### Hydrogen interstitials: defect formation energy, maximum shift of a host atom and density of states near the Fermi level

Each row is one of 8 hydrogen interstitials. The columns give the defect formation energy, maximum shift of a host atom and density of states near the Fermi level. These are calculated values (r2SCAN, the unnamed code).

```
crystal	crystal structure	defect	defect formation energy (eV)	max. shift of a host atom (Å)	DOS within 0.4 eV of the Fermi level (states/eV per atom)
ScC	rock salt	H interstitial, cell of 55 atoms	-0.8	0.068	0.661
Ti	hcp	H interstitial, cell of 37 atoms	-0.5	0.039	1.062
TlPd3	I4/mmm	H interstitial, cell of 33 atoms	-0.4	0.019	0.326
GeC	Imm2	H interstitial, cell of 31 atoms	-0.1	0.192	0.247
WMoC	I-4m2	H interstitial, cell of 31 atoms	0.1	0.050	0.378
GaCu6Sn	P-6m2	H interstitial, cell of 25 atoms	0.6	0.048	0.274
ScN	rock salt	H interstitial, cell of 33 atoms	1.1	0.125	0.069
ZrTa2C3	P-3m1	H interstitial, cell of 25 atoms	1.6	0.083	0.281
```

Compare the density of states near the Fermi level and defect formation energy columns. Mostly, where the density of states near the Fermi level is higher, the defect formation energy is lower. Not all crystals follow it. The H interstitial in ZrTa2C3 has a higher density of states near the Fermi level than the H interstitial in GeC, 0.281 states/eV per atom versus 0.247 states/eV per atom. Its defect formation energy, however, is higher: 1.6 eV versus -0.1 eV. The H interstitial in ZrTa2C3 has the highest defect formation energy in the table, with 1.6 eV. The H interstitial in ScC has the lowest defect formation energy, with -0.8 eV.

We treat neutral defects only. The energies assume exchange of atoms with the pure elements.